Below are the maximum shift of a host atom, outward shift of the neighbours and defect formation energy of 7 sulfur vacancies in crystals that contain sulfur. None of these numbers comes from experiment. They were all calculated in SevenNet 0.13.0 at the SevenNet-0 level.

| crystal | crystal structure | defect | max. shift of a host atom (Å) | mean outward shift of neighbours (Å) | defect formation energy (eV) |
|---|---|---|---|---|---|
| BaPbS2O8 | Pmc2_1 | S vacancy (site 2 of 2), cell of 23 atoms | 1.957 | -0.4 | 8.59 |
| ZnS | R3m | S vacancy (site 1 of 3), cell of 23 atoms | 0.839 | -0.1 | 3.98 |
| PbS | rock salt | S vacancy, cell of 31 atoms | 0.085 | 0.1 | 1.48 |
| Pb3SeS2 | I4/mmm | S vacancy, cell of 29 atoms | 0.182 | 0.1 | 1.36 |
| Li2S | antifluorite | S vacancy, cell of 47 atoms | 0.289 | 0.3 | 3.71 |
| ZnCd3Se2S2 | R3m | S vacancy (next to 3 Cd and 1 Zn), cell of 31 atoms | 0.509 | 0.3 | 2.38 |
| ScInS3 | P6_3/mmc | S vacancy (4-fold site), cell of 29 atoms | 0.414 | 0.4 | 0.83 |

Start with the extremes. The S vacancy in BaPbS2O8 has the highest defect formation energy in the table, at 8.59 eV. The S vacancy in ScInS3 has the lowest, at 0.83 eV. The defect formation energy and the outward shift of the neighbours tend to move in opposite directions in this table. A crystal with a higher defect formation energy will most often have a smaller outward shift of the neighbours. A few may break the pattern. Not every pair follows the trend. For the S vacancy in Li2S the defect formation energy is 3.71 eV and the outward shift of the neighbours is 0.3 Å. For the S vacancy in PbS they are 1.48 eV and 0.1 Å. So the S vacancy in Li2S has the higher defect formation energy, but its outward shift of the neighbours is larger. We see the same kind of exception for the S vacancy in ZnCd3Se2S2 and the S vacancy in Pb3SeS2. The defect formation energy is higher for the S vacancy in ZnCd3Se2S2 (2.38 eV) than for the S vacancy in Pb3SeS2 (1.36 eV). The outward shift of the neighbours does not follow. It is larger for the S vacancy in ZnCd3Se2S2 (0.3 Å) than for the S vacancy in Pb3SeS2 (0.1 Å).

These are neutral defects. Their energies are given for atoms exchanged with the pure elements.